Below you will find mean nearest-neighbour distance, formation energy and density of 14 crystals of four elements. The numbers come from PBE+D3(BJ) calculations run in VASP 6.6.1. Mean atomic mass is listed for reference only. It comes from the formula, not from the calculations.

| crystal | mean atomic mass (u) | mean nearest-neighbour distance (Å) | formation energy (eV/atom) | density (g/cm³) |
|---|---|---|---|---|
| InBAsN (Cm) | 54 | 1.7354 | 0.3955 | 5.2 |
| InBBiN (Cm) | 87 | 1.8357 | 0.3935 | 7.6 |
| CuRuPCl (Pmm2) | 58 | 2.3197 | 0.1043 | 5.4 |
| Sn2Te2SeS (P2/m) | 101 | 2.7784 | -0.2468 | 6.1 |
| W2Sn2Se5S3 (P3m1) | 91 | 2.5758 | -0.3166 | 7.2 |
| Sn4TeSeS6 (R3m) | 73 | 2.6250 | -0.4489 | 4.9 |
| LiAgAu2I8 (P-1) | 127 | 2.7146 | -0.5538 | 6.5 |
| Ta2PBrN2 (Pc) | 83 | 2.2191 | -0.6468 | 7.5 |
| ZrTiSn2Se8 (P2/m) | 84 | 2.6478 | -0.7317 | 5.7 |
| TaReW2S8 (Pmm2) | 83 | 2.4057 | -0.8783 | 7.9 |
| ZrTiTe2Se2 (P2/m) | 92 | 2.6610 | -0.9948 | 6.2 |
| TaNbSe2S2 (Cm) | 83 | 2.4968 | -0.9989 | 6.9 |
| Zr4Te2Se5S (Pm) | 87 | 2.6878 | -1.1285 | 5.8 |
| Zr2TiSe2S4 (P-3m1) | 57 | 2.5400 | -1.4361 | 4.5 |

Of all the crystals listed, Sn2Te2SeS has the largest mean nearest-neighbour distance (2.7784 Å) and InBAsN the smallest (1.7354 Å). Sorting by mean atomic mass mostly sorts by mean nearest-neighbour distance as well: crystals with a higher mean atomic mass generally show a larger mean nearest-neighbour distance. Compare InBBiN with Sn4TeSeS6: InBBiN has the higher mean atomic mass, 87 u against 73 u, and still its mean nearest-neighbour distance is smaller, 1.8357 Å against 2.6250 Å.

One caveat: not all of these crystals are known to be makeable, and calculations of this kind do not settle that. Some are paper-only.